The table below lists the mean nearest-neighbour distance and bulk modulus of 9 crystals of two elements, all calculated with rSCAN in VASP.

```
crystal    structure  mean nearest-neighbour distance (Å)  bulk modulus (GPa)
SiC      zinc blende                                1.883               227.8
GeO2          rutile                                1.886               265.8
HfN        rock salt                                2.254               293.7
CdO        rock salt                                2.359               149.9
GaAs     zinc blende                                2.452                75.2
InAs     zinc blende                                2.646                54.0
GaSb     zinc blende                                2.657                49.5
LiCd          P4/mmm                                2.859                33.5
PbS        rock salt                                2.979                60.2
```

PbS has the largest mean nearest-neighbour distance in the table, at 2.979 Å. The smallest mean nearest-neighbour distance belongs to SiC, at 1.883 Å. The mean nearest-neighbour distance and the bulk modulus mostly move in opposite directions here, with a larger mean nearest-neighbour distance usually meaning a lower bulk modulus. Compare HfN with SiC: the mean nearest-neighbour distance is 2.254 Å for HfN and 1.883 Å for SiC, so HfN has the larger mean nearest-neighbour distance. Even so, its bulk modulus of 293.7 GPa is higher than the 227.8 GPa of SiC. A further case is PbS compared with GaSb. Its mean nearest-neighbour distance is larger, 2.979 Å rather than 2.657 Å, while its bulk modulus is higher, 60.2 GPa rather than 49.5 GPa.